The table below lists the degree of spin polarisation near the Fermi level, density and volume per atom of 9 crystals that contain manganese, calculated at the LDA level with GPAW.

```json
[
  {"crystal": "MnCoRhGe", "structure": "F-43m", "degree of spin polarisation (%)": 27, "density (g/cm³)": 9.8, "volume per atom (Å³)": 12.2},
  {"crystal": "MnGa4", "structure": "Im-3m", "degree of spin polarisation (%)": 16, "density (g/cm³)": 6.8, "volume per atom (Å³)": 16.3},
  {"crystal": "TaMnAlPt", "structure": "F-43m", "degree of spin polarisation (%)": 10, "density (g/cm³)": 13.6, "volume per atom (Å³)": 14.0},
  {"crystal": "MnFe3B2", "structure": "Fmm2", "degree of spin polarisation (%)": 34, "density (g/cm³)": 8.2, "volume per atom (Å³)": 8.2},
  {"crystal": "MnRh", "structure": "CsCl type", "degree of spin polarisation (%)": 66, "density (g/cm³)": 10.1, "volume per atom (Å³)": 13.0},
  {"crystal": "MnSe", "structure": "rock salt", "degree of spin polarisation (%)": 35, "density (g/cm³)": 6.7, "volume per atom (Å³)": 16.6},
  {"crystal": "MnRu2Sn", "structure": "Heusler", "degree of spin polarisation (%)": 91, "density (g/cm³)": 11.0, "volume per atom (Å³)": 14.1},
  {"crystal": "Ti2MnAl2FePt2", "structure": "P-4m2", "degree of spin polarisation (%)": 29, "density (g/cm³)": 10.3, "volume per atom (Å³)": 13.1},
  {"crystal": "Ta2MnFe", "structure": "P4/mmm", "degree of spin polarisation (%)": 48, "density (g/cm³)": 14.6, "volume per atom (Å³)": 13.5}
]
```

In this set of crystals, knowing the degree of spin polarisation near the Fermi level gives little indication of the density. The highest degree of spin polarisation near the Fermi level in the table is found for MnRu2Sn, at 91 %, and the lowest for TaMnAlPt, at 10 %.